# Computed change in volume per atom and distance to the site's neighbours of point defects in crystals that contain selenium

For each of 14 point defects in crystals that contain selenium, the change in volume per atom and distance to the site's neighbours were calculated with LDA in VASP 6.6.1 and entered in the table below.

| crystal | crystal structure | defect | change in volume (%) | mean distance to neighbours (Å) |
|---|---|---|---|---|
| SnPbSe2 | R-3m | Ag-doped, cell of 28 atoms | -1.98 | 2.8713 |
| Pb4Te2SeS | R3m | 25% Al | -8.86 | 2.7615 |
| MgSnSeS | R3m | Ag-doped, cell of 28 atoms | -0.97 | 2.7478 |
| LaY3Se4 | Pm-3m | Zr-doped, cell of 32 atoms | -2.33 | 2.7402 |
| Cd2TeSe | P-4m2 | 12.5% Sb | -0.21 | 2.7022 |
| ZnCdSeS | R3m | Cl-doped, cell of 28 atoms | 1.56 | 2.6155 |
| TlSe | I4/mcm | S-doped, cell of 32 atoms | -0.44 | 2.5680 |
| Cd8Se7S | Pm | 7.14% As | -0.24 | 2.5547 |
| PdSe2 | Pa-3 | 12.5% As | -0.47 | 2.4894 |
| GaCuSe2 | I-42d | Zn-doped, +0.75% biaxial strain in the (001) plane, cell of 32 atoms | 1.44 | 2.4299 |
| MgZnSe2 | R3m | P-doped, cell of 28 atoms | -0.47 | 2.4101 |
| CsPt2Se3 | R-3m | As-doped, cell of 24 atoms | 0.40 | 2.4064 |
| AlCuSeS | R3m | 25% Pt | 1.77 | 2.3289 |
| Zn8SeS7 | P3m1 | P-doped, cell of 48 atoms | -0.03 | 2.2695 |

No crystal in the table exceeds Ag-doped SnPbSe2 in distance to the site's neighbours (2.8713 Å), and none falls below P-doped Zn8SeS7 (2.2695 Å). The distance to the site's neighbours and the change in volume per atom broadly run against each other: crystals whose distance to the site's neighbours is larger mostly have a smaller change in volume per atom.

The tendency fails for Cl-doped ZnCdSeS relative to P-doped MgZnSe2: the distance to the site's neighbours is larger for Cl-doped ZnCdSeS (2.6155 Å, as against 2.4101 Å), whereas the change in volume per atom is larger (1.56 %, as against -0.47 %). For Pb4Te2SeS with 25% Al and Zr-doped LaY3Se4 the distance to the site's neighbours is nearly equal (2.7615 Å, 2.7402 Å), while the change in volume per atom differs markedly (-8.86 %, -2.33 %). Averaged over the 3 crystals that contain zinc, the distance to the site's neighbours is 2.4317 Å, against 2.6000 Å for the others.